In the following table, 8 point defects in crystals that contain silicon are compared by their distance to the site's neighbours, maximum atomic spin moment and change in volume per atom, each value calculated with r2SCAN in VASP 6.6.1.

```json
[
  {"crystal": "WSi2", "crystal structure": "I4/mmm", "defect": "Fe-doped, cell of 27 atoms", "mean distance to neighbours (Å)": 2.5798, "max. spin moment of an atom (μB)": 1.9, "change in volume (%)": -0.89},
  {"crystal": "MoSi2", "crystal structure": "P6_222", "defect": "Mn-doped, cell of 27 atoms", "mean distance to neighbours (Å)": 2.5689, "max. spin moment of an atom (μB)": 1.7, "change in volume (%)": -1.10},
  {"crystal": "SiGeN2O", "crystal structure": "P2_1", "defect": "16.7% As", "mean distance to neighbours (Å)": 2.3207, "max. spin moment of an atom (μB)": 0.4, "change in volume (%)": 2.95},
  {"crystal": "Mg2SiGeN4", "crystal structure": "Pc", "defect": "12.5% S", "mean distance to neighbours (Å)": 2.3072, "max. spin moment of an atom (μB)": 0.1, "change in volume (%)": 9.12},
  {"crystal": "SiGe3Sn2N8", "crystal structure": "Pm", "defect": "Sb-doped, cell of 28 atoms", "mean distance to neighbours (Å)": 2.0588, "max. spin moment of an atom (μB)": 0.3, "change in volume (%)": -0.92},
  {"crystal": "AlAgSiO4", "crystal structure": "I-4", "defect": "Sn-doped, cell of 35 atoms", "mean distance to neighbours (Å)": 2.0530, "max. spin moment of an atom (μB)": 0.2, "change in volume (%)": 3.47},
  {"crystal": "SiC", "crystal structure": "zinc blende", "defect": "6.25% V", "mean distance to neighbours (Å)": 1.9685, "max. spin moment of an atom (μB)": 1.0, "change in volume (%)": 1.15},
  {"crystal": "Si2SnN4", "crystal structure": "Pm", "defect": "Ga-doped, cell of 28 atoms", "mean distance to neighbours (Å)": 1.8766, "max. spin moment of an atom (μB)": 0.1, "change in volume (%)": 1.78}
]
```

The 4 crystals that contain nitrogen have a mean maximum atomic spin moment of 0.2 μB, the others one of 1.2 μB. Where the maximum atomic spin moment is larger, the change in volume per atom is mostly smaller. An exception to the tendency is found in SiC with 6.25% V and Sb-doped SiGe3Sn2N8, where the maximum atomic spin moment is larger for SiC with 6.25% V (1.0 μB versus 0.3 μB) while the change in volume per atom of SiC with 6.25% V is larger (1.15 % versus -0.92 %).